The numbers below are calculated, not measured. They give shear modulus and elastic constant C11 for 13 elemental crystals, from PBE runs in CP2K 2026.2.

| crystal | shear modulus (GPa) | C11 (GPa) |
|---|---|---|
| C (P6_3/mmc) | 528.85 | 1184.78 |
| C (diamond) | 523.03 | 1054.26 |
| Fe (hcp) | 186.64 | 548.52 |
| Hf (hcp) | 57.71 | 181.91 |
| Cu (P6_3/mmc) | 47.91 | 216.57 |
| Sc (hcp) | 30.24 | 99.56 |
| As (R-3m) | 27.07 | 128.47 |
| Y (hcp) | 25.67 | 76.66 |
| Sc (fcc) | 21.62 | 70.08 |
| Bi (R-3m) | 13.88 | 69.33 |
| Sn (Pm-3m) | 13.29 | 101.29 |
| Sn (I4/mmm) | 7.35 | 51.82 |
| Sn (fcc) | 5.14 | 45.32 |

Of all these crystals, C (P6_3/mmc) has the highest elastic constant C11 and Sn (fcc) the lowest. The values are 1184.78 GPa and 45.32 GPa. There is a rough trend. A higher elastic constant C11 mostly comes with a higher shear modulus. Y and Sn (Pm-3m) are a counterexample. With 101.29 GPa against 76.66 GPa, Sn (Pm-3m) has the higher elastic constant C11. But its shear modulus is lower: 13.29 GPa, against 25.67 GPa for Y.